This table reports calculated maximum atomic spin moments for 11 crystals that contain oxygen. The calculations were made with r2SCAN in VASP. Before these calculations, I relaxed the crystal structures with PBE. Unlike the other columns, the mean atomic mass was not calculated but derived from the formula of each crystal.

| crystal | mean atomic mass (u) | max. spin moment of an atom (μB) |
|---|---|---|
| MnSnSbAsO8 (Cm) | 41.53 | 4.5 |
| GaFeSb2O6 (R3) | 46.51 | 4.1 |
| NaFeO2 (C2/m) | 27.71 | 4.1 |
| LuMnCoO4 (R3m) | 50.41 | 3.8 |
| NiO (R-3m) | 37.35 | 1.6 |
| NbRuPb2O6 (P4/mcc) | 70.44 | 0.8 |
| TiVW2O10 (Pmm2) | 44.75 | 0.7 |
| La3TiAl2O9 (P4/mmm) | 44.17 | 0.7 |
| NaLiCuW2O8 (P1) | 45.32 | 0.7 |
| HfTiNb2O8 (Cmm2) | 45.01 | 0.7 |
| TiVO4 (Cmcm) | 27.13 | 0.6 |

MnSnSbAsO8 has the largest maximum atomic spin moment in the table, at 4.5 μB, while TiVO4 has the smallest, at 0.6 μB. In this table, the maximum atomic spin moment and the mean atomic mass show no clear relation to each other. The mean maximum atomic spin moment is 0.7 μB for the 4 crystals that contain titanium and 2.8 μB for the others.